Here are 16 films that contain oxygen with their minimum direct gap, electron affinity and ionisation energy. Every value comes from a PBEsol+D3(BJ) calculation run in GPAW 26.7.0. For the geometry, an earlier relaxation with PBEsol was used.

| crystal | crystal structure | film | minimum direct gap (eV) | electron affinity (eV) | ionisation energy (eV) |
|---|---|---|---|---|---|
| SnSiO4(100) | P-42_1m | 8.9 Å | 1.972 | 5.46 | 7.428 |
| In2O3(0001) | R-3c | 4.9 Å | 1.215 | 4.44 | 5.655 |
| GeO2(100) | P4_12_12 | 5.0 Å | 3.647 | 4.83 | 8.425 |
| MgZn3O4(11-20) | P3m1 | 6.5 Å | 1.791 | 4.23 | 6.001 |
| GaCuSO(11-20) | P3m1 | 3.5 Å | 1.791 | 3.70 | 5.216 |
| SiO2(0001) | P3_221 | 16.4 Å | 4.012 | 4.19 | 8.135 |
| AlGaO3(11-20) | R3c | 4.9 Å | 2.068 | 4.79 | 6.856 |
| Be3Te2O(110) | – | 12 Å, O at the surface | 0.677 | 3.55 | 4.224 |
| Cd2As2O7(110) | – | 11 Å, O at the surface | 2.118 | 5.26 | 7.151 |
| ZnSiO3(100) | C2/m | 11.8 Å | 1.522 | 4.90 | 6.423 |
| GeTe2O6(010) | P2_1/c | 10.3 Å | 2.391 | 4.22 | 6.603 |
| Bi2TeO2(101) | I4/mmm | 11.4 Å | 0.721 | 3.26 | 3.867 |
| GaInO3(10-10) | P6_3/mmc | 11.5 Å | 1.093 | 5.10 | 6.080 |
| Sr2InPO6(110) | Fm-3m | 10.9 Å | 0.282 | 4.98 | 5.264 |
| LiGaO2(001) | P4_12_12 | 9.6 Å | 2.704 | 3.68 | 6.386 |
| LiAlO2(001) | P4_12_12 | 9.4 Å | 3.826 | 2.50 | 6.330 |

Here ionisation energy and minimum direct gap go hand in hand. Where the ionisation energy is higher, the minimum direct gap is usually larger too. Not every crystal fits. SnSiO4(100) has an ionisation energy of 7.428 eV and LiAlO2(001) one of 6.330 eV, so the ionisation energy of SnSiO4(100) is higher. Yet the minimum direct gap of SnSiO4(100) is smaller: 1.972 eV against 3.826 eV. ZnSiO3(100) and LiAlO2(001) have nearly the same ionisation energy, 6.423 eV and 6.330 eV, but clearly different minimum direct gaps: 1.522 eV against 3.826 eV.